For 13 crystals of space group P-6m2, the table gives the minimum direct gaps as calculated with r2SCAN in GPAW 26.7.0. All structures used here had first been relaxed with rev-vdW-DF2. The mean atomic mass is not a result of the calculations but follows directly from the formula.

```
crystal   minimum direct gap (eV)  mean atomic mass (u)
AlGa2BN4                    1.828                    29
WMoS4                       1.597                    68
MoSnS4                      1.198                    57
ZnSnSeS                     1.176                    74
ZnPbSeS                     1.087                    96
WMo3Te8                     1.025                   124
In2PI                       0.968                    97
In2PCl                      0.948                    74
GaTe                        0.879                    99
ZnGeSeS                     0.788                    62
ZnSnS2                      0.700                    62
CrMoSe4                     0.646                    77
ZnCdSeS                     0.597                    72
```

The minimum direct gap ranges from 0.597 eV for ZnCdSeS to 1.828 eV for AlGa2BN4. Between minimum direct gap and mean atomic mass, the values in the table reveal no clear connection. The series ZnGeSeS 0.788 eV, ZnSnSeS 1.176 eV, ZnPbSeS 1.087 eV replaces one element by the next one down its group, yet the minimum direct gap rises at some steps and falls at others.